The table lists the density and volume per atom of 9 crystals of two elements, calculated with PBEsol in VASP. The column of mean atomic mass is fixed by the composition and does not depend on the calculations.

\begin{tabular}{lrrr}
\hline
crystal & mean atomic mass (u) & density (g/cm³) & volume per atom (Å³) \\
\hline
ZrOs (rock salt) & 140.7 & 12.1 & 19.26 \\
Pb2H (CdI2 type) & 138.5 & 10.9 & 21.08 \\
NbTe (CsCl type) & 110.3 & 9.4 & 19.39 \\
Mn3Sn (P6\_3/mmc) & 70.9 & 8.9 & 13.23 \\
Mo3N4 (Pm-3m) & 49.1 & 7.9 & 10.32 \\
Be3Pd (I4/mmm) & 33.4 & 5.7 & 9.71 \\
SiGe (R-3m) & 50.4 & 3.9 & 21.32 \\
Si2N (I4/mmm) & 23.4 & 3.0 & 12.90 \\
B2O (P-3m1) & 12.5 & 2.5 & 8.45 \\
\hline
\end{tabular}

Crystals with a larger volume per atom tend to have a higher mean atomic mass as well. SiGe is an exception: its volume per atom is larger than that of ZrOs (21.32 Å³ against 19.26 Å³), yet its mean atomic mass is lower (50.4 u against 140.7 u). Pb2H and SiGe have nearly the same volume per atom, 21.08 Å³ and 21.32 Å³, but clearly different values of mean atomic mass, 138.5 u and 50.4 u. No crystal in the table exceeds SiGe in volume per atom, at 21.32 Å³, and none falls below B2O, at 8.45 Å³.